## Calculated longitudinal speed of sound, elastic constant C12, Young's modulus and elastic constant C13 of crystals of space group P-4m2 that contain arsenic

This table gathers calculated values of longitudinal speed of sound, elastic constant C12, Young's modulus and elastic constant C13 for 10 crystals of space group P-4m2 that contain arsenic. The calculations used PBEsol and were run in VASP 6.6.1.

```
crystal      longitudinal speed of sound (km/s)  C12 (GPa)  Young's modulus (GPa)  C13 (GPa)
GaInBiAs                                  3.378      28.40                   52.8       37.2
In4Sb3As                                  3.621      22.20                   55.8       35.9
In4SbAsP2                                 4.154      29.34                   67.6       44.4
In6SbAs2P3                                4.228      29.66                   70.0       45.6
Al3CuAs2Te2                               4.806      30.44                   80.0       50.7
Al3CuAs2Se2                               5.253      34.43                   86.6       57.4
GaAl3As4                                  5.538      28.44                  101.8       53.2
Al3CuAs2S2                                5.928      36.67                   94.3       62.8
ZrTiCo2As2                                6.312     112.48                  236.1      108.5
B2AsP                                     9.065      26.09                  329.4       77.2
```

As a general tendency, the Young's modulus is higher in crystals whose longitudinal speed of sound is higher. Al3CuAs2S2 and GaAl3As4 go against this trend: Al3CuAs2S2 has the higher longitudinal speed of sound of the two (5.928 km/s against 5.538 km/s), yet its Young's modulus is lower (94.3 GPa against 101.8 GPa). The longitudinal speed of sound drops steadily as one element is replaced by the next heavier one in its group (Al3CuAs2S2 5.928 km/s, Al3CuAs2Se2 5.253 km/s, Al3CuAs2Te2 4.806 km/s).